# Density of states near the Fermi level and defect formation energy for a set of point defects in crystals that contain tin

This table covers 15 point defects in crystals that contain tin. Its columns show the density of states near the Fermi level and defect formation energy. Each value is the result of a calculation with PBEsol, done in VASP.

```
crystal,crystal structure,defect,DOS within 0.4 eV of the Fermi level (states/eV per atom),defect formation energy (eV)
Si2GeSn,P3m1,"Sn-on-Ge antisite, cell of 36 atoms",0.08,0.112
SiGe4Sn,P3m1,"Ge-on-Si antisite, cell of 24 atoms",0.09,-0.118
Si4Ge2SnC3,P3m1,"Sn-on-Si antisite (site 3 of 4), cell of 30 atoms",0.17,-0.012
ZnSnTeC,R3m,"Te-on-Zn antisite, cell of 28 atoms",0.25,2.763
GeSn,zinc blende,"Ge vacancy, cell of 31 atoms",0.26,1.712
Si4Ge4SnC,Cm,"Ge vacancy (site 4 of 4), cell of 29 atoms",0.27,1.739
HfSnTe2S2,Imma,"S-on-Sn antisite, cell of 24 atoms",0.31,1.961
Ag2AuSn,P4/mmm,"Sn-on-Au antisite, cell of 32 atoms",0.31,0.560
InSnPBr,R3m,"P vacancy, cell of 27 atoms",0.32,0.419
Cu2AuSn3,P6_3/mmc,"Au vacancy, cell of 35 atoms",0.35,1.056
CdSnAs2,R-3m,"Cd interstitial, cell of 29 atoms",0.44,1.001
Ni2CuAg3Sn2,Amm2,"Cu vacancy, cell of 31 atoms",0.50,0.426
SnSb,rock salt,"Sn vacancy, cell of 31 atoms",0.52,1.261
Ni4CuAgSn2,R-3m,"Cu vacancy, cell of 31 atoms",0.55,1.106
Zr3Sn,Fm-3m,"Sn-on-Zr antisite (next to 8 Zr), cell of 32 atoms",1.05,-0.824
```

In this set, the density of states near the Fermi level does not track the defect formation energy. The two seem unrelated. At the top for defect formation energy stands the Te-on-Zn antisite in ZnSnTeC, with 2.763 eV. At the bottom stands the Sn-on-Zr antisite in Zr3Sn, with -0.824 eV. These are neutral defects. The energies count atoms as coming from, or going to, the pure elements.